### Crystals of three elements, calculated mean nearest-neighbour distance, maximum atomic spin moment and density

Logged here are 7 crystals of three elements with their mean nearest-neighbour distance, maximum atomic spin moment and density, computed at the PBE level using VASP.

```
crystal,mean nearest-neighbour distance (Å),max. spin moment of an atom (μB),density (g/cm³)
Cr3SnO8 (Pmmm),1.930,2.2,5.3
MgRuO3 (R3c),1.999,1.4,5.4
K2NiO2 (I4/mmm),2.121,1.2,2.7
MnCo2Pt (P4mm),2.524,3.3,12.0
Fe3Ni2Pt (Cmmm),2.536,2.8,10.9
Fe3W3Ge2 (Pmmm),2.618,2.2,12.8
Mn6GePb (P4/mmm),2.620,2.4,9.1
```

There is a general tendency in the table for a higher density to go with a larger maximum atomic spin moment, although it does not hold for every pair. It does not hold for Fe3W3Ge2 against Fe3Ni2Pt: density 12.8 g/cm³ against 10.9 g/cm³, but maximum atomic spin moment 2.2 μB against 2.8 μB, so the maximum atomic spin moment of Fe3W3Ge2 is smaller. Of the crystals listed, MnCo2Pt has the largest maximum atomic spin moment, at 3.3 μB, whilst K2NiO2 has the smallest, at 1.2 μB. Taking only the 3 crystals that contain oxygen gives a mean maximum atomic spin moment of 1.6 μB. The rest of the table gives 2.7 μB.